**Results for crystals of three elements: electron–phonon coupling constant, mean nearest-neighbour distance, electron mean free path at 300 K and c-axis phonon-limited resistivity at 300 K**

We look at 6 crystals of three elements in this table. The electron–phonon coupling constant, mean nearest-neighbour distance, electron mean free path at 300 K and c-axis phonon-limited resistivity at 300 K were calculated with r2SCAN, using the unnamed code.

| crystal | electron–phonon coupling λ | mean nearest-neighbour distance (Å) | electron mean free path at 300 K (nm) | c-axis phonon-limited resistivity at 300 K (μΩ cm) |
|---|---|---|---|---|
| Al3CoNi2 (P-3m1) | 0.324 | 2.4503 | 15 | 9 |
| Al4CuRh5 (P4/mmm) | 0.135 | 2.5421 | 26 | 10 |
| InAu2Sb (P-6m2) | 0.531 | 2.8214 | 9 | 21 |
| NbRuGe (P-6m2) | 0.727 | 2.5981 | 4 | 22 |
| ZrCu2Si2 (I4/mmm) | 0.252 | 2.4242 | 15 | 29 |
| HfMoSi4 (P4/mmm) | 0.404 | 2.6282 | 10 | 32 |

Of all crystals here, InAu2Sb has the largest mean nearest-neighbour distance: 2.8214 Å. ZrCu2Si2 has the smallest mean nearest-neighbour distance: 2.4242 Å. Crystals with a larger electron–phonon coupling constant tend to have a larger mean nearest-neighbour distance as well. Compare Al3CoNi2 with Al4CuRh5. The electron–phonon coupling constant is 0.324 for Al3CoNi2 and 0.135 for Al4CuRh5. By the tendency, you would expect the opposite of what we find: the mean nearest-neighbour distance of Al3CoNi2 is smaller, 2.4503 Å against 2.5421 Å.